Here we have 12 crystals that contain lutetium. Their band gap, volume per atom and density were computed with WC, using SIESTA 5.4.2. The mean atomic mass in the table is not a calculated result: it follows directly from the chemical formula. The band gaps here come from WC, which usually gives smaller values than measured.

| crystal | structure | band gap (eV) | volume per atom (Å³) | density (g/cm³) | mean atomic mass (u) |
|---|---|---|---|---|---|
| Li2LuCl5 | I4/m | 4.53 | 22.569 | 3.37 | 45.76 |
| LuBO3 | R-3c | 5.02 | 11.200 | 6.93 | 46.76 |
| LuF3 | P-3m1 | 6.90 | 13.869 | 6.94 | 57.99 |
| LuSF | R-3m | 2.05 | 18.000 | 6.95 | 75.34 |
| La2LuYO6 | P3m1 | 3.96 | 14.521 | 7.29 | 63.77 |
| LuAlO3 | C2/m | 4.15 | 11.319 | 7.33 | 49.99 |
| LuSiO | R-3m | 0.62 | 15.999 | 7.58 | 73.02 |
| Lu2AlGaO6 | Cm | 3.08 | 11.682 | 7.71 | 54.26 |
| LaLu2ScO6 | P3m1 | 3.52 | 13.019 | 8.03 | 62.98 |
| LuYN2 | P-3m1 | 0.00 | 13.742 | 8.82 | 72.97 |
| LuTaO4 | C2/c | 3.91 | 11.715 | 9.92 | 69.99 |
| LuBi | rock salt | 0.00 | 28.933 | 11.02 | 191.97 |

- As a rule, crystals with a larger band gap here have a lower density, though not every pair follows it.
- The tendency does not hold for LuTaO4 compared with LuSiO. Although the band gap of LuTaO4 is larger, at 3.91 eV against 0.62 eV, its density of 9.92 g/cm³ is higher than the 7.58 g/cm³ of LuSiO.
- Looking at the density, LuBi sits at the top with 11.02 g/cm³, while Li2LuCl5 is at the bottom with 3.37 g/cm³.